Minimum direct gap and formation energy of crystals of space group I-42d

Here we consider 10 crystals of space group I-42d and report their minimum direct gap and formation energy, which were calculated at the PBE level with CP2K 2026.2. Note that the mean atomic mass is determined by the composition, not by the calculations.

| crystal | mean atomic mass (u) | minimum direct gap (eV) | formation energy (eV/atom) |
|---|---|---|---|
| GaAgSe2 | 83.9 | 0.19 | −0.464 |
| MnCdSe2 | 81.3 | 1.26 | −0.627 |
| Hf2GeN4 | 69.4 | 1.81 | −1.064 |
| MnCdS2 | 57.9 | 1.52 | −0.739 |
| GeSn2N4 | 52.3 | 0.50 | 0.323 |
| MgSiAs2 | 50.6 | 1.26 | −0.292 |
| Si2PbN4 | 45.6 | 1.19 | −0.286 |
| AlCuS2 | 38.7 | 1.62 | −0.867 |
| CuBS2 | 34.6 | 1.80 | −0.362 |
| RbPH2O4 | 22.8 | 5.44 | −1.808 |

- Crystals with a higher formation energy tend to have a smaller minimum direct gap.
- Not every pair follows this pattern. Although MgSiAs2 has a higher formation energy than GaAgSe2, −0.292 eV/atom versus −0.464 eV/atom, its minimum direct gap of 1.26 eV is larger than that of GaAgSe2, which is 0.19 eV.
- CuBS2 and MnCdSe2 form one more exception. The formation energy is higher for CuBS2 (−0.362 eV/atom) than for MnCdSe2 (−0.627 eV/atom), whereas the minimum direct gap of CuBS2 is larger, with 1.80 eV against 1.26 eV for MnCdSe2.